Calculated minimum direct gaps for crystals that contain germanium

For 13 crystals that contain germanium, the minimum direct gaps given below were calculated with G0W0@PBEsol using VASP 6.6.1. The geometries come from an earlier relaxation with PBE. The mean atomic mass needs no calculation beyond the formula itself.

```
crystal      structure  mean atomic mass (u)  minimum direct gap (eV)
Sc2GeSe4         I-4m2                  68.3                    1.788
Hf2GeO6           C222                  58.4                    6.585
SiGe              R-3m                  50.4                    1.044
Si6GeSn            R3m                  45.0                    0.515
GeC           wurtzite                  42.3                    3.712
Mg2HfGeO6           R3                  39.6                    5.768
HfSi2GeN4O2         P1                  39.5                    5.335
Li2WGeO6           R-3                  36.6                    4.491
GeO2            P3_221                  34.9                    5.800
TiGeO3            Amm2                  33.7                    4.002
Si11Ge              Cm                  31.8                    1.535
Si2GeSnO8         P2/m                  31.3                    4.226
TiGeO4            Cmmm                  30.7                    2.809
```

Knowing the mean atomic mass of a crystal in this table says little about its minimum direct gap. With mean atomic masses of 31.8 u and 31.3 u, Si11Ge and Si2GeSnO8 are almost equal in this respect. Their minimum direct gaps, 1.535 eV and 4.226 eV, are not. Averaged over the 8 crystals that contain oxygen, the minimum direct gap is 4.877 eV. For the remaining crystals the mean is 1.719 eV.